Here are 10 crystals that contain chlorine. Their band gaps were calculated with HSE06 in VASP. Geometries come from an earlier relaxation with PBEsol. The mean atomic mass needs no calculation, just the formula.

```
crystal       structure  band gap (eV)  mean atomic mass (u)
Cs2Cu2Br3Cl3       Fmm2            0.3                    74
Sr2NCl             R-3m            2.9                    56
Rb4HCl3          I4/mmm            4.5                    56
Cs2LiGaCl6        Fm-3m            4.0                    56
K5ICl4             R-3m            4.7                    46
Cu5PS4Cl2          Amm2            2.6                    46
LaCN2Cl          P2_1/m            4.7                    43
Li2AgCl3           Immm            4.2                    38
Na5BrCl4           R-3m            5.6                    34
CaH12Cl2O6         P321            6.7                    10
```

Crystals with a higher mean atomic mass mostly have a smaller band gap. Compare Rb4HCl3 and Cu5PS4Cl2: the mean atomic mass of Rb4HCl3 is higher (56 u against 46 u), while its band gap is larger (4.5 eV against 2.6 eV). K5ICl4 and Li2AgCl3 also break the trend: K5ICl4 has the higher mean atomic mass (46 u against 38 u), yet its band gap is larger (4.7 eV against 4.2 eV). CaH12Cl2O6 has the largest band gap (6.7 eV), Cs2Cu2Br3Cl3 the smallest (0.3 eV).